Crystals of three elements compared by volume per atom, Young's modulus, elastic constant C33 and transverse speed of sound

We report volume per atom, Young's modulus, elastic constant C33 and transverse speed of sound of 14 crystals of three elements, all computed with MACE-MPA-0 using MACE.

```
crystal,volume per atom (Å³),Young's modulus (GPa),C33 (GPa),transverse speed of sound (km/s)
Na2PtH4 (I4/mmm),13.45,45.95,63.09,2.06
CdZnS2 (R3m),23.13,57.19,110.60,2.22
Al2AsP (R3m),21.93,102.40,162.34,3.59
MnCo5Ni2 (I4/mmm),11.14,257.57,252.65,3.41
Fe2PdIr (P4/mmm),13.77,212.84,240.45,2.58
TaNb5N6 (P-62m),10.92,462.04,798.41,4.37
TiTaC (P-3m1),13.43,190.45,349.64,2.68
ZnRuAs2 (R3m),22.00,20.70,119.16,1.10
TiAlAg (I4mm),16.43,139.58,140.57,2.96
ZrHfO4 (R-3m),11.16,247.09,303.78,3.35
LaNbC2 (P4/mmm),14.90,232.18,364.27,3.57
MnCdO2 (R3m),15.57,49.51,141.02,1.82
TaNb2P3 (P-3m1),15.09,210.00,233.45,3.12
VMnP2 (P-3m1),12.70,245.76,333.08,4.26
```

Where the volume per atom is larger, the Young's modulus is usually lower. The trend does not hold for TiAlAg and Na2PtH4: with a larger volume per atom (16.43 Å³ against 13.45 Å³), TiAlAg has a higher Young's modulus (139.58 GPa against 45.95 GPa). Likewise, the larger volume per atom of LaNbC2 relative to TiTaC (14.90 Å³ vs. 13.43 Å³) coincides with a higher Young's modulus (232.18 GPa vs. 190.45 GPa). Among these crystals, CdZnS2 shows the largest volume per atom and TaNb5N6 the smallest, with 23.13 Å³ and 10.92 Å³.